## Computed maximum shift of a host atom and defect formation energy for a set of point defects in crystals that contain gallium

The following table collects maximum shift of a host atom and defect formation energy for 6 point defects in crystals that contain gallium. These are calculated values, obtained with PET-OMat-S using UPET.

```
crystal	crystal structure	defect	max. shift of a host atom (Å)	defect formation energy (eV)
GaB5As6	Pmm2	B vacancy (site 3 of 3), cell of 23 atoms	0.1	1.779
GaInSb2	Cm	Sb-on-In antisite, cell of 36 atoms	0.1	0.364
GaIn2As2P	P3m1	P vacancy, cell of 23 atoms	0.1	2.250
Al2Ga4PN5	P3m1	N vacancy (site 3 of 5), cell of 35 atoms	0.3	3.205
AlGa2AsP2	P3m1	P vacancy (next to 1 Al and 3 Ga), cell of 23 atoms	0.4	3.177
YAl4GaN6	Cm	N interstitial, cell of 37 atoms	0.6	2.949
```

The 3 crystals that contain aluminium have a mean maximum shift of a host atom of 0.4 Å, while the others average 0.1 Å. If we compare the maximum shift of a host atom with the defect formation energy, we see a general tendency for a larger maximum shift of a host atom to come with a higher defect formation energy. The tendency is not without exceptions. Compare the N interstitial in YAl4GaN6 with the N vacancy in Al2Ga4PN5: the maximum shift of a host atom of the N interstitial in YAl4GaN6, 0.6 Å, is larger than the 0.3 Å of the N vacancy in Al2Ga4PN5, and yet the defect formation energy of the N interstitial in YAl4GaN6, 2.949 eV, is lower than that of the N vacancy in Al2Ga4PN5, 3.205 eV.

All defects here carry no charge. Their energies are given for atoms exchanged with the pure elements.